The table lists Poisson's ratio and formation energy for 13 crystals that contain iodine. We compute every value with PBEsol, running VASP 6.6.1.

```
crystal	Poisson's ratio	formation energy (eV/atom)
CsNa3I4 (Pm-3m)	0.30	-1.378
Zn6P3IBr2 (P31m)	0.31	-0.373
Ca6AsP2I3 (C2/m)	0.24	-1.505
Cs2Cd2I3Br3 (R-3m)	0.30	-1.233
Zn6P3I2Br (P31m)	0.30	-0.349
Rb3LiI4 (Pm-3m)	0.30	-1.480
Na4I3Cl (Pm-3m)	0.27	-1.479
K5ICl4 (R-3m)	0.27	-1.901
CsK3I4 (Pm-3m)	0.30	-1.618
Cs2Cd2I5Br (I4/mmm)	0.31	-1.155
Li2AgI3 (Cmc2_1)	0.38	-1.029
Cs4ICl3 (Im-3m)	0.25	-1.885
Ca3AsI3 (Pm-3m)	0.24	-1.585
```

Poisson's ratio and formation energy tend to move together here: a higher Poisson's ratio usually comes with a higher formation energy. Take CsK3I4 and Na4I3Cl. The Poisson's ratio of CsK3I4 is higher, 0.30 against 0.27, but its formation energy, −1.618 eV/atom, is lower than that of Na4I3Cl, −1.479 eV/atom.